**Computed electron affinity and band gap of films that contain zinc**

The data cover 7 films that contain zinc. For each one the table gives the electron affinity and band gap. We calculated them with PBE, using SIESTA 5.4.2. Structure relaxation was done with LDA prior to the calculations listed here.

```
crystal           crystal structure    film  electron affinity (eV)  band gap (eV)
InGaZnO4(11-20)                 R3m   4.9 Å                    4.35           1.26
Mg3Zn2O5(100)                  C2/m  17.1 Å                    3.64           0.16
ZnHgTeSe(11-20)                 R3m   8.5 Å                    3.61           1.50
ZnCdSe2(11-20)                 P3m1   6.1 Å                    3.55           2.32
ZnTe(110)               zinc blende  12.7 Å                    2.84           2.18
Zn2CdHg2Te5(010)                 Cm   4.4 Å                    2.83           2.24
ScZnAlO4(11-20)                 R3m   6.4 Å                    2.48           3.42
```

The electron affinity is largest for InGaZnO4(11-20) and smallest for ScZnAlO4(11-20). The values are 4.35 eV and 2.48 eV. As a rule of thumb, a larger electron affinity comes with a smaller band gap in this table. Some crystals do not follow it. One exception is InGaZnO4(11-20). It has a larger electron affinity than Mg3Zn2O5(100) (4.35 eV against 3.64 eV), but its band gap is larger (1.26 eV against 0.16 eV).